Maximum zone-centre phonon frequency without LO shift and volume per atom for crystals of space group I-4m2

Using PET-MAD-S 1.6 as implemented in UPET, the maximum zone-centre phonon frequency without LO shift and volume per atom were calculated for 12 crystals of space group I-4m2. The results are shown below.

| crystal | max. phonon at Γ, no LO shift (cm⁻¹) | volume per atom (Å³) |
|---|---|---|
| LaV2InO8 | 912 | 13.676 |
| Y2GaInN4 | 599 | 13.014 |
| KInF4 | 537 | 16.640 |
| W4BSe | 523 | 15.158 |
| Be2Hg3Se4S | 510 | 23.349 |
| Si9Sn | 498 | 21.448 |
| MgCuAsCl | 358 | 19.384 |
| In2CuPS2 | 337 | 22.638 |
| Ga2CuAsS2 | 334 | 20.102 |
| ScGeSbS4 | 307 | 22.087 |
| W4BTe | 261 | 16.916 |
| SnAs2Te2S2 | 240 | 25.339 |

Here the maximum zone-centre phonon frequency without LO shift and the volume per atom tend to move in opposite directions. Check Be2Hg3Se4S and W4BTe for yourself. Be2Hg3Se4S has the higher maximum zone-centre phonon frequency without LO shift (510 cm⁻¹, against 261 cm⁻¹ for W4BTe), yet its volume per atom (23.349 Å³) is larger than that of W4BTe (16.916 Å³). A mean volume per atom of 22.703 Å³ is found for the 5 crystals that contain sulfur, and one of 16.605 Å³ for the rest.